## Table of lattice parameters a for crystals of space group Cmcm that contain copper

Unnamed-code calculations with r2SCAN+rVV10 gave the lattice parameters a of the 15 crystals of space group Cmcm that contain copper in the table. The mean atomic mass follows directly from each formula and is not an output of the calculations.

| crystal | a (Å) | mean atomic mass (u) |
|---|---|---|
| CuO2 | 2.76 | 31.8 |
| ZrCu | 3.23 | 77.4 |
| SrCuO2 | 3.38 | 45.8 |
| NaY2CuS4 | 3.88 | 49.1 |
| Y2TlCuS4 | 3.93 | 71.7 |
| KY2CuS4 | 3.93 | 51.1 |
| RbY2CuS4 | 3.96 | 56.9 |
| CsY2CuS4 | 3.98 | 62.8 |
| SrCuSO | 4.03 | 49.8 |
| Al3CoNiCu | 4.12 | 43.7 |
| SrCuSeO | 4.13 | 61.5 |
| ScZnCu | 4.15 | 58.0 |
| Al3NiCuRu | 4.21 | 50.7 |
| Al3NiCuRh | 4.24 | 51.0 |
| Al3NiCuIr | 4.30 | 65.9 |

The table shows no clear relation between lattice parameter a and mean atomic mass. With almost equal lattice parameters a, 3.88 Å for NaY2CuS4 and 3.93 Å for Y2TlCuS4, the two crystals still differ clearly in mean atomic mass: 49.1 u against 71.7 u. The lattice parameter a is largest for Al3NiCuIr (4.30 Å) and smallest for CuO2 (2.76 Å).